Results for crystals of space group P-62m that contain silicon: lattice parameter a, elastic constant C33, elastic constant C12 and Young's modulus

This table collects the lattice parameter a, elastic constant C33, elastic constant C12 and Young's modulus of 7 crystals of space group P-62m that contain silicon. Each value was calculated in MACE with MACE-MPA-0.

```
crystal	a (Å)	C33 (GPa)	C12 (GPa)	Young's modulus (GPa)
ScPdSi	6.692	176.24	68.1	168
Pd6SiGe2	6.663	172.55	130.2	137
ZrZnSi	6.786	205.85	87.1	150
Pt6SiGe2	6.630	207.78	211.5	93
Cu2Si	6.987	177.54	116.8	88
TiNiSi	6.074	230.58	101.3	202
Ni6SiGe2	6.571	183.57	146.4	173
```

The lattice parameter a ranges from 6.074 Å for TiNiSi to 6.987 Å for Cu2Si. In general, a higher Young's modulus goes with a smaller lattice parameter a, although the trend is not strict. The comparison of ScPdSi with Pt6SiGe2 departs from the trend: the Young's modulus is 168 GPa for ScPdSi and 93 GPa for Pt6SiGe2, but the lattice parameter a is 6.692 Å and 6.630 Å, so ScPdSi has the larger value. Along Ni6SiGe2 6.571 Å, Pd6SiGe2 6.663 Å, Pt6SiGe2 6.630 Å, where only one element changes down its group, the lattice parameter a follows no single direction.